**Fluorine interstitials: calculated defect formation energy and maximum shift of a host atom**

The table below lists the defect formation energy and maximum shift of a host atom of 20 fluorine interstitials, calculated with PBEsol in Quantum ESPRESSO 7.5.

| crystal | crystal structure | defect | defect formation energy (eV) | max. shift of a host atom (Å) |
|---|---|---|---|---|
| SiC | P6_3mc | F interstitial, cell of 33 atoms | 1.931 | 0.09 |
| In2CdSe4 | P-42m | F interstitial, cell of 29 atoms | −1.567 | 0.21 |
| SiO2 | P1 | F interstitial, cell of 25 atoms | −0.110 | 1.26 |
| Y3AlN4 | P-43m | F interstitial, cell of 33 atoms | −4.199 | 2.11 |
| Ga3InO6 | R3 | F interstitial, cell of 41 atoms | 1.726 | 0.23 |
| ScAl2N3 | Cm | F interstitial, cell of 37 atoms | −0.649 | 0.14 |
| CdSe | wurtzite | F interstitial, cell of 37 atoms | −1.538 | 0.29 |
| CuI | zinc blende | F interstitial, cell of 33 atoms | −1.699 | 0.27 |
| Ga2InN3 | P-3m1 | F interstitial, cell of 25 atoms | 1.771 | 0.75 |
| Al2S3 | R-3c | F interstitial, cell of 31 atoms | −0.447 | 0.60 |
| ScAs | rock salt | F interstitial, cell of 33 atoms | −1.549 | 0.26 |
| Zr3HfO8 | Pmm2 | F interstitial, cell of 25 atoms | 0.768 | 0.21 |
| Cu2O | Pn-3m | F interstitial, cell of 25 atoms | −1.716 | 0.43 |
| BaPbF6 | R-3m | F interstitial, +1.6% biaxial strain in the (0001) plane, cell of 25 atoms | 0.782 | 0.63 |
| Zn2SeS | P3m1 | F interstitial, +3% biaxial strain in the (0001) plane, cell of 37 atoms | −1.209 | 0.27 |
| PbHCl | P6_3/mmc | F interstitial, cell of 25 atoms | −2.488 | 1.54 |
| K4PtGeF12 | P-3m1 | F interstitial, cell of 37 atoms | 0.919 | 1.25 |
| CaF2 | fluorite | F interstitial, cell of 25 atoms | 1.119 | 0.08 |
| NaI | rock salt | F interstitial, cell of 33 atoms | −1.228 | 0.53 |
| BeO | wurtzite | F interstitial, cell of 37 atoms | 3.965 | 0.81 |

Of all the crystals in the table, the F interstitial in BeO has the highest defect formation energy (3.965 eV) and the F interstitial in Y3AlN4 has the lowest defect formation energy (−4.199 eV). Set against the defect formation energy, the maximum shift of a host atom of these crystals shows no evident trend. Averaged over the 3 crystals that contain aluminium, the defect formation energy is −1.765 eV. For the remaining crystals the mean is −0.007 eV.

The defect energies are given for neutral defects, with atoms exchanged with the pure elements.